In the table, calculated values of the band gap, density and mean nearest-neighbour distance are given for 14 crystals of space group Cmc2_1. The calculations were performed with the unnamed code at the r2SCAN level. The mean atomic mass was determined from the formula of each crystal, not from the calculations.

```
crystal	band gap (eV)	mean atomic mass (u)	density (g/cm³)	mean nearest-neighbour distance (Å)
ZnCd2Te3	1.4	112.2	5.67	2.7123
LaTaSe4	0.3	106.0	6.60	2.5910
Ag5SbS4	1.0	78.9	6.17	2.4872
Mg2CdSeS2	2.9	50.7	3.42	2.4872
SiGe3Sn2	0.2	80.6	5.16	2.4797
Hf3CoNiSi3	0.0	92.2	10.20	2.4338
Ag5PS4	1.2	69.9	5.69	2.3624
Cu2GeSe2S	0.3	65.0	5.29	2.3000
Cu2SiS3	1.5	41.9	3.99	2.1716
VMo2N3	0.0	47.5	8.27	2.1016
CrMo2N3	0.0	47.7	8.43	2.0879
Ge2As2O	1.1	62.2	4.77	2.0581
LaSbO4	3.0	54.1	6.59	2.0348
NbAlO4	3.5	30.6	4.26	1.8260
```

The highest density in the table is found for Hf3CoNiSi3 (10.20 g/cm³), and the lowest for Mg2CdSeS2 (3.42 g/cm³). The band gap and the density are found to change in opposite directions in most cases. Not every pair fits. For LaSbO4 the band gap is 3.0 eV and the density is 6.59 g/cm³. For SiGe3Sn2 they are 0.2 eV and 5.16 g/cm³. The density of LaSbO4 is higher, although its band gap is larger. The 5 crystals that contain sulfur have a mean density of 4.91 g/cm³, while the mean for the others is 6.66 g/cm³.